Net spin moment per atom and band gap of crystals of three elements

Below are net spin moment per atom and band gap of 11 crystals of three elements. All values were calculated with SCAN using GPAW 26.7.0. Structures were relaxed beforehand with r2SCAN.

<table>
<tr><th>crystal</th><th>net moment per atom (μB)</th><th>band gap (eV)</th></tr>
<tr><td>La3TiO6 (P-62m)</td><td>0.073</td><td>0.0</td></tr>
<tr><td>Ga4CoIr3 (Im-3m)</td><td>0.090</td><td>0.0</td></tr>
<tr><td>MgVN2 (P3m1)</td><td>0.250</td><td>0.0</td></tr>
<tr><td>SrRuO3 (I4/mcm)</td><td>0.400</td><td>0.0</td></tr>
<tr><td>Ga2CoIr (P4/mmm)</td><td>0.203</td><td>0.0</td></tr>
<tr><td>Y3TiO6 (P-62m)</td><td>0.085</td><td>0.0</td></tr>
<tr><td>V2Mn2O7 (C2/m)</td><td>0.909</td><td>0.3</td></tr>
<tr><td>MnBeSe2 (P-4m2)</td><td>1.250</td><td>1.1</td></tr>
<tr><td>MgVF5 (C2/c)</td><td>0.286</td><td>1.5</td></tr>
<tr><td>VZnF5 (C2/c)</td><td>0.286</td><td>1.6</td></tr>
<tr><td>RbFeF4 (P4/mmm)</td><td>0.000</td><td>2.4</td></tr>
</table>

Knowing the band gap of an entry says little about its net spin moment per atom in this table. MnBeSe2 has the largest net spin moment per atom in the table, 1.250 μB, and RbFeF4 the smallest, 0.000 μB.